# Density and mean nearest-neighbour distance of crystals that contain carbon

This table covers 10 crystals that contain carbon. For each, the density and mean nearest-neighbour distance were computed with PBE. VASP was used.

| crystal | density (g/cm³) | mean nearest-neighbour distance (Å) |
|---|---|---|
| VSnPbC (P3m1) | 7.6 | 2.2370 |
| BaTeCNCl (P2_1/m) | 3.8 | 2.0844 |
| Ti4C3N (Pm-3m) | 5.0 | 2.1553 |
| Al2CS (R-3m) | 3.3 | 2.2203 |
| TiTa6SiC4 (P-6m2) | 12.5 | 2.3082 |
| Hf2TaC3 (P-3m1) | 13.2 | 2.2795 |
| NbWC (P3m1) | 12.0 | 2.1493 |
| Hf2VC3 (C2/m) | 10.8 | 2.1920 |
| GeSn2Pb4C (Pm) | 8.5 | 2.6701 |
| Ta2WCN2 (Amm2) | 14.1 | 2.0717 |

At the top of the range in density stands Ta2WCN2, with 14.1 g/cm³. At the bottom stands Al2CS, with 3.3 g/cm³. In this table, no clear relation is seen between density and mean nearest-neighbour distance. A mean density of 13.3 g/cm³ is obtained for the 3 crystals that contain tantalum. The remaining crystals give 7.3 g/cm³.